Computed maximum zone-centre phonon frequency without LO shift and band gap for crystals of four elements

This table covers 6 crystals of four elements. For each crystal it gives the maximum zone-centre phonon frequency without LO shift and band gap. The values come from calculations with PBEsol in Quantum ESPRESSO 7.5.

| crystal | max. phonon at Γ, no LO shift (cm⁻¹) | band gap (eV) |
|---|---|---|
| ScGaBi2O6 (R-3) | 669.41 | 2.627 |
| Y2AlInN4 (P2/m) | 623.86 | 1.444 |
| CuTeCN (R3m) | 2175.61 | 1.291 |
| AlGaIn2N4 (P-4m2) | 678.81 | 0.676 |
| GaSb2AsP2 (I-4m2) | 338.06 | 0.000 |
| Na2LiSbO4 (P-6m2) | 767.18 | 0.000 |

Compare the maximum zone-centre phonon frequency without LO shift with the band gap. No clear pattern appears. ScGaBi2O6 and AlGaIn2N4 have nearly the same maximum zone-centre phonon frequency without LO shift: 669.41 cm⁻¹ and 678.81 cm⁻¹. Their band gaps differ clearly: 2.627 eV and 0.676 eV.

Calculations of this kind do not show whether all of these crystals can be made. Some of them exist only on paper.